### Table of minimum optical phonon frequency and minimum direct gap for crystals of three elements

The following table holds calculated minimum optical phonon frequency and minimum direct gap for 17 crystals of three elements. We run all calculations with HSE06 in the unnamed code.

| crystal | structure | min. optical phonon at Γ (cm⁻¹) | minimum direct gap (eV) |
|---|---|---|---|
| Ti2N2O | I4/mmm | 215 | 2.139 |
| Zr2N2O | I4/mmm | 176 | 3.066 |
| MgWN2 | P6_3/mmc | 93 | 2.444 |
| BaSr3O4 | Pm-3m | 91 | 3.915 |
| MgGeAs2 | I-42d | 76 | 1.497 |
| AlCuTe2 | I-42d | 59 | 2.226 |
| Mg4TeSe3 | Pm-3m | 58 | 2.012 |
| SrPb3O4 | I4mm | 56 | 3.325 |
| SiPbP2 | I-42d | 47 | 0.804 |
| MgPb2S3 | P-3m1 | 46 | 1.382 |
| Al2In3P5 | R3m | 45 | 2.046 |
| AgGaS2 | I-42d | 40 | 2.229 |
| LaLuS3 | Pnma | 33 | 3.467 |
| MgHgTe2 | I-42d | 29 | 1.576 |
| NaNbO3 | P4mm | 21 | 4.071 |
| CsBaBr3 | Pnma | 16 | 5.524 |
| MgSb2O6 | C2/m | -88 | 3.313 |

- The minimum optical phonon frequency ranges from -88 cm⁻¹ for MgSb2O6 to 215 cm⁻¹ for Ti2N2O.
- Across the table, minimum direct gap and minimum optical phonon frequency vary without a clear pattern between them.
- The 3 crystals that contain nitrogen have a mean minimum optical phonon frequency of 161 cm⁻¹, the others one of 38 cm⁻¹.

The table reports imaginary phonon frequencies with a minus sign, so a negative entry tells us that this form of the structure is not stable.